For this table we took 7 crystals that contain oxygen and ran revPBE+D3(BJ) calculations in the unnamed plane-wave code to get their mean nearest-neighbour distance, band gap and density. The mean atomic mass column came from the formulas, not from the calculations. We kept in mind that revPBE+D3(BJ) usually gives band gaps smaller than those measured.

| crystal | structure | mean nearest-neighbour distance (Å) | band gap (eV) | mean atomic mass (u) | density (g/cm³) |
|---|---|---|---|---|---|
| LuAlO3 | R-3c | 1.9501 | 5.21 | 50 | 8.328 |
| LaAlO3 | R-3c | 2.0225 | 4.06 | 43 | 6.517 |
| ScAlO3 | R-3c | 1.9145 | 4.02 | 24 | 4.210 |
| AlBiO3 | R-3c | 2.0073 | 2.57 | 57 | 8.737 |
| AlInO3 | R-3c | 1.9500 | 2.15 | 38 | 6.266 |
| SnO2 | I4_1/amd | 2.0743 | 1.52 | 50 | 5.980 |
| ZnO | P4_2/mnm | 1.9523 | 0.89 | 41 | 5.349 |

- We saw density follow mean atomic mass in the main, so that a higher mean atomic mass usually went with a higher density.
- An exception we marked was SnO2. Its mean atomic mass of 50 u was higher than the 43 u of LaAlO3, but its density of 5.980 g/cm³ came out lower than the 6.517 g/cm³ of LaAlO3.
- The atoms of SnO2 were heavier than those of LaAlO3, yet SnO2 came out less dense. That was because each atom occupied more volume, 13.9 Å³ compared with 10.9 Å³.
- The highest density in the table belonged to AlBiO3 (8.737 g/cm³), and the lowest density belonged to ScAlO3 (4.210 g/cm³).